We calculate the volume per atom and lattice parameter b of 10 crystals of space group Cmm2 that contain oxygen with LDA, using VASP 6.6.1, and collect the results in the table below.

```json
[
  {"crystal": "TaNb2WO8", "volume per atom (Å³)": 11.490, "b (Å)": 6.96},
  {"crystal": "TaNbMo2O8", "volume per atom (Å³)": 11.096, "b (Å)": 6.89},
  {"crystal": "ScHf2NbO8", "volume per atom (Å³)": 11.805, "b (Å)": 6.75},
  {"crystal": "Hf2TaIrO8", "volume per atom (Å³)": 11.611, "b (Å)": 6.72},
  {"crystal": "Hf2NbIrO8", "volume per atom (Å³)": 11.584, "b (Å)": 6.72},
  {"crystal": "Hf2NbVO8", "volume per atom (Å³)": 11.344, "b (Å)": 6.66},
  {"crystal": "Hf2VIrO8", "volume per atom (Å³)": 11.009, "b (Å)": 6.65},
  {"crystal": "TaIr2WO8", "volume per atom (Å³)": 10.994, "b (Å)": 6.59},
  {"crystal": "TiIrRu2O8", "volume per atom (Å³)": 10.230, "b (Å)": 6.39},
  {"crystal": "SiGeSn2O8", "volume per atom (Å³)": 10.101, "b (Å)": 6.37}
]
```

In most cases a larger volume per atom comes with a larger lattice parameter b. A case that does not fit is the comparison of Hf2TaIrO8 (volume per atom 11.611 Å³, lattice parameter b 6.72 Å) with TaNbMo2O8 (volume per atom 11.096 Å³, lattice parameter b 6.89 Å), where the larger volume per atom is accompanied by a smaller lattice parameter b.

Along the series Hf2VIrO8 11.009 Å³, Hf2NbIrO8 11.584 Å³, Hf2TaIrO8 11.611 Å³, where only one element moves down its group, the volume per atom rises at each step. ScHf2NbO8 has the largest volume per atom in the table (11.805 Å³), and SiGeSn2O8 has the smallest volume per atom (10.101 Å³).